**Manganese-doped crystals and their change in volume per atom and maximum gap near the Fermi level**

The table below lists the change in volume per atom and maximum gap near the Fermi level of 9 manganese-doped crystals, as calculated with PBEsol in VASP.

| crystal | crystal structure | defect | change in volume (%) | max. gap near the Fermi level (eV) |
|---|---|---|---|---|
| FeBO3 | R-3c | Mn-doped, cell of 40 atoms | −0.570 | 0.348 |
| NaFeO2 | P4_12_12 | Mn-doped, cell of 32 atoms | −0.724 | 0.468 |
| GaN | wurtzite | Mn-doped, cell of 36 atoms | 0.115 | 0.724 |
| ZnGa2O4 | spinel | Mn-doped, cell of 28 atoms | 0.825 | 0.738 |
| LuAgO2 | R-3m | Mn-doped, cell of 28 atoms | −0.600 | 0.790 |
| CuCSN | R3m | Mn-doped, cell of 32 atoms | 0.530 | 0.863 |
| GaAlN2 | P3m1 | Mn-doped, cell of 48 atoms | 0.433 | 1.059 |
| ZnTe | wurtzite | Mn-doped, cell of 36 atoms | 0.408 | 1.086 |
| Al2O3 | R-3c | Mn-doped, cell of 40 atoms | 1.104 | 1.972 |

- Mn-doped Al2O3 shows the largest maximum gap near the Fermi level in the table (1.972 eV), while the smallest belongs to Mn-doped FeBO3 (0.348 eV).
- On the whole, the crystals with the larger maximum gap near the Fermi level are also those with the larger change in volume per atom.
- Not every pair follows this pattern. For Mn-doped ZnTe the maximum gap near the Fermi level is 1.086 eV and for Mn-doped ZnGa2O4 it is 0.738 eV, so Mn-doped ZnTe has the larger maximum gap near the Fermi level, yet the change in volume per atom of Mn-doped ZnTe, 0.408 %, is smaller than the 0.825 % of Mn-doped ZnGa2O4.
- The tendency is also not followed by Mn-doped LuAgO2 and Mn-doped GaN. In this pair it is Mn-doped LuAgO2 that has the larger maximum gap near the Fermi level, at 0.790 eV compared with 0.724 eV for Mn-doped GaN. Its change in volume per atom, however, is smaller, amounting to −0.600 % as against 0.115 %.